### Table of maximum atomic spin moment, work function and density of states near the Fermi level for films with (110) faces

GPAW 26.7.0 calculations with PBEsol gave the maximum atomic spin moment, work function and density of states near the Fermi level of the 16 films with (110) faces in the table.

```
crystal	crystal structure	film	max. spin moment of an atom (μB)	work function (eV)	DOS within 0.2 eV of the Fermi level (states/eV per atom)
Co2Pd(110)	I4/mmm	9.2 Å	1.9	4.929	1.025
CoSi2(110)	P4/mmm	7.6 Å	0.0	4.787	0.407
Ga3Co2Ir(110)	P4/mmm	4.1 Å	0.9	4.858	1.404
Ti5Al3Cu2(110)	–	10 Å, Cu at the surface	0.8	3.643	1.106
FeCo2Pt(110)	Pmmm	6.3 Å	2.8	5.199	1.094
ZrCrN2(110)	P4/mmm	8.8 Å	2.6	2.931	0.351
MnFe2Co(110)	P4/mmm	5.9 Å	3.0	4.737	1.256
Co5Pd(110)	P4/mmm	5.4 Å	2.0	4.943	1.391
Co3Ni(110)	P4/mmm	3.4 Å	1.8	4.850	1.222
FeCoNi(110)	I4mm	3.5 Å	2.8	4.685	1.291
Fe2CoNi(110)	Pmmm	6.1 Å	2.7	5.062	1.133
Zn2NiO3(110)	–	9 Å, Ni at the surface	1.5	5.435	0.306
CoCu3(110)	Pmmm	8.1 Å	1.6	4.996	0.970
MnFe2Pt3(110)	–	11 Å, Mn at the surface	3.8	4.791	0.816
FeNi3B2(110)	Fmm2	5.4 Å	2.4	4.736	0.896
CoMoSi(110)	half-Heusler	9.7 Å	0.0	4.767	0.756
```

Mean maximum atomic spin moment: 2.9 μB for the 6 crystals that contain iron, 1.3 μB for the remaining ones. Here the maximum atomic spin moment gives no clear indication of the density of states near the Fermi level.